Calculated maximum gap near the Fermi level and maximum atomic spin moment for point defects in crystals that contain germanium

The table below covers 15 point defects in crystals that contain germanium. Its columns give the maximum gap near the Fermi level and maximum atomic spin moment. None of these values was measured. They come from PBE+D3(BJ) calculations in VASP 6.6.1. The crystal structures were relaxed beforehand with a different method, PBEsol.

```
crystal,crystal structure,defect,max. gap near the Fermi level (eV),max. spin moment of an atom (μB)
Ge3N4,P31c,"Ge vacancy (site 2 of 2), cell of 27 atoms",1.4,0.65
SiGe5N8,Cc,"Ge vacancy (site 5 of 5), cell of 27 atoms",1.8,0.63
Si3Ge3N8,Pm,"Si vacancy (site 1 of 3), cell of 27 atoms",2.4,0.63
SiGeO4,Cmmm,"N-doped, cell of 24 atoms",2.2,0.53
GeSnC2,–,"Ge vacancy, sheet, cell of 31 atoms",0.7,0.52
Mg2GeSnO6,R3,"Sn vacancy, cell of 39 atoms",2.5,0.51
GeSn3O8,C2/m,"Sn vacancy (site 2 of 2), cell of 35 atoms",1.2,0.47
Mg2SiGeO6,R3,"Ge vacancy, cell of 39 atoms",3.8,0.47
Si3GeO8,P-4,"As-doped, cell of 24 atoms",1.7,0.39
MgGeN2,R-3m,"C-doped, cell of 28 atoms",1.8,0.22
Si5GeN8,Pm,"N vacancy (site 2 of 8), cell of 27 atoms",1.6,0.21
SiGeN2O,Cm,25% Al,3.1,0.18
GeSe2,Fdd2,"Sb-doped, cell of 36 atoms",0.5,0.18
CaGeN2,I-42d,"Sb-doped, cell of 32 atoms",1.8,0.12
Si2GeN4,I-42d,"B-doped, cell of 28 atoms",3.2,0.09
```

The largest maximum atomic spin moment belongs to the Ge vacancy in Ge3N4 (0.65 μB). The smallest maximum atomic spin moment belongs to B-doped Si2GeN4 (0.09 μB). In this table, the maximum gap near the Fermi level and the maximum atomic spin moment show no clear relation.